**Calculated effective electron mass and band gap of crystals that contain silicon**

We report the effective electron mass and band gap of 15 crystals that contain silicon, calculated at the PBEsol level with SIESTA 5.4.2. Before the calculations, the structures were relaxed using PBE. Mean atomic masses are taken from the chemical formulas rather than from the calculations.

```
crystal           structure  mean atomic mass (u)  electron mass (mₑ)  band gap (eV)
Mg2SiSnAs4               C2                    62               0.078          0.823
Si2PbN4               I-42d                    46               0.275          0.806
MgZnSiGeO6               R3                    29               0.312          3.336
Ga2SiO5                Pnma                    31               0.331          2.950
CdSi2SnO7                C2                    36               0.351          2.441
VCoSi          half-Heusler                    46               0.353          0.555
Mg3ZnSi4N8             R-3m                    23               0.355          2.635
Al2Ga2SiO8             C2/m                    27               0.360          3.054
Cs2Na2SiO4              P-1                    45               0.405          2.801
Cs2NaLiSiO4              P1                    43               0.425          3.158
Si5GeC6                P3m1                    24               0.428          1.625
Cs4NaLi3Si2O8            P1                    42               0.434          3.353
Hf4Si3GeO16           P-43m                    47               0.700          4.903
SiCO4                C222_1                    17               0.742          6.376
Si3SnO8                  C2                    28               0.833          3.376
```

The band gap and the effective electron mass broadly rise together: where the band gap is larger, the effective electron mass is mostly larger. Compare MgZnSiGeO6 and Si5GeC6: the band gap is larger for MgZnSiGeO6 (3.336 eV against 1.625 eV), while the effective electron mass of MgZnSiGeO6 is smaller (0.312 mₑ against 0.428 mₑ). Among these crystals, Si3SnO8 has the largest effective electron mass (0.833 mₑ) and Mg2SiSnAs4 the smallest (0.078 mₑ). For MgZnSiGeO6 and Si3SnO8, the band gap is almost the same (3.336 eV and 3.376 eV), while the effective electron mass differs markedly (0.312 mₑ and 0.833 mₑ). The mean effective electron mass comes to 0.248 mₑ across the 3 crystals that contain magnesium, and to 0.470 mₑ across the others. These results do not tell us if every crystal listed can be made. Some exist only on paper.